**Crystals of space group R3m that contain selenium: calculated lattice parameter a, maximum zone-centre phonon frequency without LO shift and density**

For each of 12 crystals of space group R3m that contain selenium, we calculated the lattice parameter a, maximum zone-centre phonon frequency without LO shift and density with PBE+D3(BJ), using VASP.

| crystal | a (Å) | max. phonon at Γ, no LO shift (cm⁻¹) | density (g/cm³) |
|---|---|---|---|
| In2TeSe | 4.1849 | 207.89 | 5.6 |
| InSbTeSe2 | 4.1148 | 188.61 | 6.3 |
| In4TeSe2S | 4.0778 | 244.00 | 5.4 |
| SbAsTe2Se | 4.0689 | 198.70 | 6.4 |
| SbAsTeSe2 | 3.9875 | 208.50 | 6.2 |
| Ga2TeSe | 3.9375 | 287.94 | 5.3 |
| Al2TeSe | 3.9024 | 446.99 | 3.9 |
| Al4TeSe2S | 3.7716 | 460.29 | 3.5 |
| AlGaTeSe2 | 3.7408 | 337.82 | 5.6 |
| HfSeS | 3.5640 | 324.05 | 7.0 |
| LiBSe2 | 3.5544 | 793.36 | 4.1 |
| ReSeS | 3.1335 | 364.88 | 9.2 |

At the two ends of the maximum zone-centre phonon frequency without LO shift range stand LiBSe2, at the top with 793.36 cm⁻¹, and InSbTeSe2, at the bottom with 188.61 cm⁻¹. Crystals with a larger lattice parameter a tend to have a lower maximum zone-centre phonon frequency without LO shift, though not without exceptions. Compare Al2TeSe and HfSeS. The lattice parameter a of Al2TeSe (3.9024 Å) is larger than that of HfSeS (3.5640 Å), but the maximum zone-centre phonon frequency without LO shift of Al2TeSe (446.99 cm⁻¹) is higher than that of HfSeS (324.05 cm⁻¹). The maximum zone-centre phonon frequency without LO shift drops steadily as we move down the group in Al2TeSe 446.99 cm⁻¹, Ga2TeSe 287.94 cm⁻¹, In2TeSe 207.89 cm⁻¹. Compare HfSeS (lattice parameter a 3.5640 Å, maximum zone-centre phonon frequency without LO shift 324.05 cm⁻¹) with LiBSe2 (lattice parameter a 3.5544 Å, maximum zone-centre phonon frequency without LO shift 793.36 cm⁻¹). The lattice parameter a nearly agrees, while the maximum zone-centre phonon frequency without LO shift does not.